For 11 films that contain tungsten, the density of states near the Fermi level, work function and surface energy were calculated with PBE using GPAW, and the results are collected in the table below.

| crystal | crystal structure | film | DOS within 0.2 eV of the Fermi level (states/eV per atom) | work function (eV) | surface energy (J/m²) |
|---|---|---|---|---|---|
| NbWO4(100) | I-4m2 | 8.0 Å | 0.25 | 3.65 | 1.22 |
| AlWCN(11-20) | P3m1 | 4.7 Å | 0.43 | 4.01 | 1.71 |
| WSiGe(010) | Fmm2 | 7.0 Å | 0.64 | 4.35 | 1.86 |
| TiVW2N2(100) | Imm2 | 8.4 Å | 0.72 | 3.84 | 1.93 |
| WMoN2(100) | Pnnm | 7.4 Å | 0.43 | 4.55 | 1.95 |
| W2Si3Ge(001) | Imma | 12.0 Å | 0.55 | 4.46 | 2.12 |
| W2MoSi6(100) | C2/m | 15.7 Å | 0.35 | 4.48 | 2.42 |
| TaW2(10-10) | P-3m1 | 7.9 Å | 0.98 | 4.28 | 3.39 |
| VW(100) | Cmmm | 10.8 Å | 1.43 | 4.02 | 3.47 |
| TaW(100) | Cmmm | 6.5 Å | 1.54 | 4.02 | 3.55 |
| NbW2(100) | I4/mmm | 8.0 Å | 1.07 | 4.04 | 3.58 |

On the whole, the surface energy is higher where the density of states near the Fermi level is higher. WSiGe(010) departs from this tendency: its density of states near the Fermi level is higher than that of W2MoSi6(100) (0.64 states/eV per atom against 0.35 states/eV per atom), yet its surface energy is lower (1.86 J/m² against 2.42 J/m²). The same irregularity appears for TiVW2N2(100) relative to W2Si3Ge(001). Here TiVW2N2(100) has the higher density of states near the Fermi level of the two, with 0.72 states/eV per atom against 0.55 states/eV per atom, and yet its surface energy is lower, amounting to 1.93 J/m² as against 2.12 J/m² for W2Si3Ge(001). The 3 crystals that contain nitrogen have a mean surface energy of 1.86 J/m², against 2.70 J/m² for the remaining crystals. The highest surface energy in the table belongs to NbW2(100), at 3.58 J/m², while the lowest is that of NbWO4(100), at 1.22 J/m².